# Crystals that contain sulfur and their calculated effective hole mass and band gap

This table reports calculated effective hole mass and band gap for 9 crystals that contain sulfur. The calculations were made with PBE+D3 in GPAW. The geometry of each crystal comes from a prior relaxation with r2SCAN. I obtained the mean atomic mass from the formula, not from the calculations.

```
crystal            hole mass (mₑ)  mean atomic mass (u)  band gap (eV)
Na3SbSeS3 (R3m)              0.94                    46           1.78
MgCd5S6 (Cm)                 0.36                    65           1.42
ZnCd5S6 (Cm)                 0.31                    68           1.20
Zn3CdTeSe2S (Cm)             0.23                    78           0.86
Cd5HgS6 (Cm)                 0.24                    80           0.80
Zn2CdHgS4 (P3m1)             0.32                    72           0.71
Zn2Cd2TeSe2S (P2)            0.19                    84           0.63
ZnCd3TeSe2S (Cm)             0.19                    90           0.60
Cd4TeSe2S (P-42m)            0.16                    96           0.50
```

As a tendency, the band gap and the mean atomic mass run in opposite directions: the crystals whose band gap is larger mostly have a mean atomic mass that is lower. Zn3CdTeSe2S does not fit this tendency: its band gap is larger than that of Zn2CdHgS4 (0.86 eV against 0.71 eV), yet its mean atomic mass is higher (78 u against 72 u).

Of the crystals in the table, Na3SbSeS3 has the largest band gap (1.78 eV) and Cd4TeSe2S the smallest (0.50 eV). Taking the 4 crystals that contain tellurium as a group, I obtain a mean band gap of 0.65 eV, against 1.18 eV for all other entries.